### Computed values for crystals that contain yttrium: elastic constant C44, elastic constant C33 and longitudinal speed of sound

Calculated with r2SCAN in the unnamed plane-wave code, the elastic constant C44, elastic constant C33 and longitudinal speed of sound of 13 crystals that contain yttrium are set out below.

| crystal | C44 (GPa) | C33 (GPa) | longitudinal speed of sound (km/s) |
|---|---|---|---|
| YCd4SbO4 (P4/mmm) | 33.5 | 123 | 4.4 |
| YGaN2 (P4/mmm) | 118.5 | 312 | 7.2 |
| LaYAl2O6 (P4/mmm) | 164.2 | 380 | 8.3 |
| LaYGa2O6 (P4/mmm) | 112.5 | 358 | 7.2 |
| YAlN2 (P4/mmm) | 159.4 | 364 | 8.8 |
| YMgAg (P-62m) | 20.2 | 75 | 3.8 |
| Y4Se3 (R-3m) | 47.3 | 112 | 4.7 |
| YCd4AsO4 (P4/mmm) | 33.5 | 142 | 4.7 |
| YGa2InO6 (P-3m1) | 106.9 | 275 | 6.9 |
| YB2C2 (P4/mbm) | 91.7 | 230 | 9.0 |
| YTiGa (P4/nmm) | 48.5 | 129 | 5.1 |
| Y2Sc5GaN8 (P4/mmm) | 149.0 | 388 | 8.7 |
| YInN2 (P4/mmm) | 117.8 | 302 | 6.7 |

The values of elastic constant C33 span the interval between YMgAg, with 75 GPa, and Y2Sc5GaN8, with 388 GPa. Where the elastic constant C44 is higher, the elastic constant C33 is generally higher too.

Compare Y4Se3 with YCd4AsO4: the elastic constant C44 is 47.3 GPa for Y4Se3 and 33.5 GPa for YCd4AsO4, so higher for Y4Se3, whereas the elastic constant C33 of Y4Se3, 112 GPa, is lower than that of YCd4AsO4, 142 GPa. Going down the group, the elastic constant C33 decreases steadily: YAlN2 364 GPa, YGaN2 312 GPa, YInN2 302 GPa. Taking the 4 crystals that contain nitrogen separately gives a mean elastic constant C33 of 342 GPa, while the remaining crystals average 203 GPa.